The table below lists the longitudinal speed of sound, density and bulk modulus of 11 crystals of two elements, all calculated with PBE+D3(BJ) in VASP.

| crystal | structure | longitudinal speed of sound (km/s) | density (g/cm³) | bulk modulus (GPa) |
|---|---|---|---|---|
| HgSe | wurtzite | 2.851 | 7.840 | 48 |
| TeSe11 | C2 | 3.122 | 5.517 | 29 |
| TeSe5 | C2 | 3.123 | 5.642 | 30 |
| Sc2Te3 | R-3m | 3.414 | 5.521 | 34 |
| CdSe | wurtzite | 3.501 | 5.544 | 50 |
| CdSe | NiAs type | 3.542 | 6.912 | 68 |
| CdS | wurtzite | 4.106 | 4.766 | 59 |
| CdS | zinc blende | 4.111 | 4.762 | 60 |
| HfSe2 | Pa-3 | 4.115 | 8.005 | 92 |
| TiS2 | Fd-3m | 5.487 | 3.363 | 56 |
| ZnO | wurtzite | 5.826 | 5.568 | 137 |

On the whole, the bulk modulus rises along with the longitudinal speed of sound: where the longitudinal speed of sound is higher, the bulk modulus is usually higher too. Contrary to this tendency, TiS2 has a higher longitudinal speed of sound than CdSe (NiAs type) (5.487 km/s against 3.542 km/s), while its bulk modulus is lower (56 GPa against 68 GPa). The longitudinal speed of sound is highest for ZnO, at 5.826 km/s, and lowest for HgSe, at 2.851 km/s. Grouping the crystals gives the following means for the longitudinal speed of sound: 3.376 km/s for the 6 that contain selenium, and 4.589 km/s for the remainder.